Data brief: minimum direct gap, mean nearest-neighbour distance, ionisation energy and electron affinity of films with (100) faces

Below are minimum direct gap, mean nearest-neighbour distance, ionisation energy and electron affinity of 8 films with (100) faces. None of the values is measured. They were computed in the unnamed code with r2SCAN+rVV10.

```
crystal        crystal structure    film  minimum direct gap (eV)  mean nearest-neighbour distance (Å)  ionisation energy (eV)  electron affinity (eV)
GaAg2BS4(100)                I-4  11.0 Å                    1.613                                2.120                    5.90                   4.460
Sr3SiO(100)                 Pnma  14.1 Å                    0.192                                2.637                    1.91                   1.720
AlCu2BS4(100)                I-4  10.1 Å                    1.202                                2.030                    5.79                   4.754
KLaTi2O6(100)              I-42m   8.2 Å                    2.723                                1.996                    6.44                   3.716
Li3PS4(100)                I-42m  13.9 Å                    2.517                                2.165                    5.99                   3.505
Ca2PtO4(100)                Pbam   8.6 Å                    0.634                                2.084                    4.35                   3.850
TiGeO4(100)                 Cmmm   6.4 Å                    3.249                                1.821                    8.16                   4.913
LaZnPO(100)               P4/nmm   6.0 Å                    1.107                                2.316                    3.89                   3.038
```

The trend is negative. A larger mean nearest-neighbour distance usually comes with a smaller electron affinity. The trend fails for GaAg2BS4(100) and KLaTi2O6(100). By mean nearest-neighbour distance, GaAg2BS4(100) is ahead: 2.120 Å against 1.996 Å. By electron affinity, the result is larger for GaAg2BS4(100): 4.460 eV against 3.716 eV. At the top of the electron affinity range is TiGeO4(100), with 4.913 eV. At the bottom is Sr3SiO(100), with 1.720 eV.